## A worked example: surface energy and minimum direct gap in films with (11-20) faces

Each row of the table is one of 10 films with (11-20) faces, and the columns give the surface energy and minimum direct gap. These values were obtained by calculation with PBEsol in VASP 6.6.1.

```
crystal,crystal structure,film,surface energy (J/m²),minimum direct gap (eV)
CaZrNi2Sb2(11-20),R3m,4.3 Å,1.298,0.395
In5SbP4(11-20),R3m,6.4 Å,0.610,0.520
Ga3In2As4P(11-20),R3m,4.1 Å,0.510,1.748
Na3LiS4(11-20),P-6m2,6.5 Å,0.388,1.248
MgZn3CdS5(11-20),R3m,5.8 Å,0.502,2.476
MgHgTeSe(11-20),P3m1,4.4 Å,0.215,2.063
Al2GaAs3(11-20),P3m1,4.0 Å,0.634,1.850
MgZnCd3Te5(11-20),R3m,4.5 Å,0.246,2.195
AlBN2(11-20),R3m,7.1 Å,1.451,2.269
InSb(11-20),wurtzite,4.6 Å,0.358,1.316
```

For surface energy, the table runs from 0.215 J/m² for MgHgTeSe(11-20) up to 1.451 J/m² for AlBN2(11-20). If you look for a link between surface energy and minimum direct gap here, you will not find a clear one. Group the crystals by whether they contain magnesium. The 3 that do have a mean surface energy of 0.321 J/m², the others one of 0.750 J/m².